I calculated minimum direct gap, formation energy and volume per atom for 10 crystals of space group I-4m2 with LAK, using VASP. The results are collected in the table below. The column with the mean atomic mass comes from the formulas, not from the calculations.

```
crystal     minimum direct gap (eV)  mean atomic mass (u)  formation energy (eV/atom)  volume per atom (Å³)
In3As2P                         0.6                 87.55                     -0.4555                  28.8
Si3Ge5Sn2                       0.5                 68.48                      0.1010                  25.2
Ga5As4P                         1.3                 67.93                     -0.4984                  23.3
Mg5Te3Se2                       2.9                 66.23                     -1.1283                  31.2
Ga2InB2As5                      0.6                 65.05                     -0.0633                  20.7
Zn3SeS2                         2.6                 56.54                     -1.0415                  21.4
Ga2InB2P5                       1.1                 43.08                     -0.2058                  18.0
Si5Ge                           1.2                 35.51                      0.0171                  20.9
Ga2InB2N5                       2.2                 34.59                     -0.3446                   9.9
HfTiSi2O8                       3.1                 34.21                     -3.3152                  10.3
```

- Crystals with a higher formation energy mostly have a smaller minimum direct gap.
- An exception is Si5Ge: its formation energy (0.0171 eV/atom) is higher than that of In3As2P (-0.4555 eV/atom), yet its minimum direct gap (1.2 eV) is larger than that of In3As2P (0.6 eV).
- Averaged over the 3 crystals that contain arsenic, the minimum direct gap is 0.8 eV, against 1.9 eV for the remaining ones.
- For the series Ga2InB2N5 2.2 eV, Ga2InB2P5 1.1 eV, Ga2InB2As5 0.6 eV, in which one element moves down its group, I find that the minimum direct gap decreases steadily.